Using the unnamed code with PBE+D3(BJ), I calculated the maximum gap near the Fermi level and distance to the site's neighbours of 10 point defects in crystals that contain sulfur, and these are the values.

\begin{tabular}{lrrrr}
\hline
crystal & crystal structure & defect & max. gap near the Fermi level (eV) & mean distance to neighbours (Å) \\
\hline
Mo4Se5S3 & Cm & W-doped, cell of 24 atoms & 0.750 & 2.502 \\
GaInS2 & R3m & Hg-doped, cell of 28 atoms & 0.673 & 2.579 \\
WMoSe2S2 & P3m1 & Br-doped, cell of 36 atoms & 0.305 & 2.625 \\
MoSeS & R3m & 6.25\% Cl, −3\% biaxial strain in the (0001) plane & 0.797 & 2.461 \\
HfSeS & Cm & 5.56\% Sb & 0.212 & 2.867 \\
ZrHfS4 & P-3m1 & Ti-doped, cell of 54 atoms & 0.623 & 2.450 \\
BiSb3Te3S3 & R3m & 8.33\% P & 0.239 & 2.638 \\
La4Te3S3 & R3m & Sb-doped, cell of 30 atoms & 0.289 & 3.190 \\
GaS & R-3m & Ge-doped, +2.4\% biaxial strain in the (0001) plane, cell of 28 atoms & 0.528 & 2.480 \\
Ga3InS4 & P3m1 & 6.25\% Cl & 0.795 & 2.598 \\
\hline
\end{tabular}

The largest maximum gap near the Fermi level I found is that of MoSeS with 6.25% Cl (0.797 eV). The smallest maximum gap near the Fermi level is that of HfSeS with 5.56% Sb (0.212 eV). The maximum gap near the Fermi level and the distance to the site's neighbours tend to run against each other: a larger maximum gap near the Fermi level mostly comes with a smaller distance to the site's neighbours. Ga3InS4 with 6.25% Cl and Ti-doped ZrHfS4 go against this. Ga3InS4 with 6.25% Cl has the larger maximum gap near the Fermi level of the two (0.795 eV against 0.623 eV), but its distance to the site's neighbours of 2.598 Å is larger than the 2.450 Å of Ti-doped ZrHfS4.